### Values of defect formation energy, maximum gap near the Fermi level, maximum shift of a host atom and outward shift of the neighbours in point defects in crystals that contain silicon

Below are calculated defect formation energy, maximum gap near the Fermi level, maximum shift of a host atom and outward shift of the neighbours for 9 point defects in crystals that contain silicon. The values come from PBE calculations run in Quantum ESPRESSO.

| crystal | crystal structure | defect | defect formation energy (eV) | max. gap near the Fermi level (eV) | max. shift of a host atom (Å) | mean outward shift of neighbours (Å) |
|---|---|---|---|---|---|---|
| Si3Ge5 | P-43m | Si-on-Ge antisite (next to 4 Ge), cell of 32 atoms | 0.0 | 0.356 | 0.0 | -0.05 |
| Si3Pb2C5 | C2 | C vacancy (site 3 of 3), cell of 29 atoms | 1.1 | 0.646 | 0.3 | 0.17 |
| SiS2 | I-42d | Si vacancy, cell of 23 atoms | 4.6 | 1.981 | 0.9 | -0.53 |
| Si3Ge3N8 | Pm | Si vacancy (site 3 of 3), cell of 27 atoms | 11.1 | 2.072 | 0.2 | 0.14 |
| Si5GeN8 | Pm | Ge-on-N antisite (site 6 of 8), cell of 28 atoms | 7.6 | 2.173 | 0.3 | 0.12 |
| HfTiSi2O8 | I-4m2 | Ti-on-Si antisite (site 2 of 2), cell of 36 atoms | 0.5 | 2.530 | 0.2 | 0.14 |
| Si3GeO8 | P2/m | O vacancy (site 4 of 4), cell of 47 atoms | 6.3 | 2.623 | 0.1 | -0.01 |
| TiSiO4 | I-4 | Ti vacancy, cell of 23 atoms | 16.6 | 2.646 | 0.5 | 0.16 |
| SiO2 | P3_121 | Si vacancy, cell of 26 atoms | 15.8 | 4.077 | 0.5 | -0.08 |

A larger maximum gap near the Fermi level mostly goes with a higher defect formation energy. The Ti-on-Si antisite in HfTiSi2O8 has a larger maximum gap near the Fermi level than the Si vacancy in SiS2, 2.530 eV against 1.981 eV, but a lower defect formation energy, 0.5 eV against 4.6 eV. This runs against the trend. For the O vacancy in Si3GeO8 and the Ti vacancy in TiSiO4 the maximum gap near the Fermi level nearly matches (2.623 eV, 2.646 eV), while the defect formation energy clearly does not (6.3 eV, 16.6 eV).

Neutral defects only. The reference for exchanged atoms is the pure elements.